Values of volume per atom, band gap and density obtained for crystals of two elements

The table below lists the volume per atom, band gap and density of 14 crystals of two elements, as calculated with PBEsol+D3(BJ) in VASP 6.6.1. Unlike the other columns, the mean atomic mass was taken from the formula rather than calculated.

| crystal | volume per atom (Å³) | band gap (eV) | mean atomic mass (u) | density (g/cm³) |
|---|---|---|---|---|
| K2Te (antifluorite) | 41.531 | 2.3 | 69 | 2.74 |
| CdTe (wurtzite) | 32.983 | 0.8 | 120 | 6.04 |
| RbBr (CsCl type) | 31.562 | 4.3 | 83 | 4.35 |
| HgSe (wurtzite) | 28.122 | 0.0 | 140 | 8.25 |
| CdSe (wurtzite) | 27.367 | 0.6 | 96 | 5.81 |
| Ge7Pb (Pmm2) | 24.450 | 0.0 | 89 | 6.08 |
| CdP2 (Pna2_1) | 22.129 | 1.3 | 58 | 4.36 |
| LuS (rock salt) | 18.137 | 0.0 | 104 | 9.48 |
| CaO (rock salt) | 13.155 | 3.5 | 28 | 3.54 |
| GeO2 (P3_121) | 13.106 | 3.4 | 35 | 4.42 |
| TeO3 (R-3c) | 11.387 | 1.4 | 44 | 6.40 |
| ZnO (rock salt) | 9.560 | 0.9 | 41 | 7.07 |
| Al2O3 (R-3c) | 8.436 | 6.2 | 20 | 4.01 |
| BeO (rock salt) | 5.830 | 8.4 | 13 | 3.56 |

For the 6 crystals in the table that contain oxygen, the band gap averaged 4.0 eV. The remaining crystals averaged 1.2 eV. A smaller band gap was usually found in the crystals whose mean atomic mass was higher. Compared with ZnO, RbBr had a higher mean atomic mass, 83 u against 41 u, and yet a larger band gap, 4.3 eV against 0.9 eV, contrary to the tendency.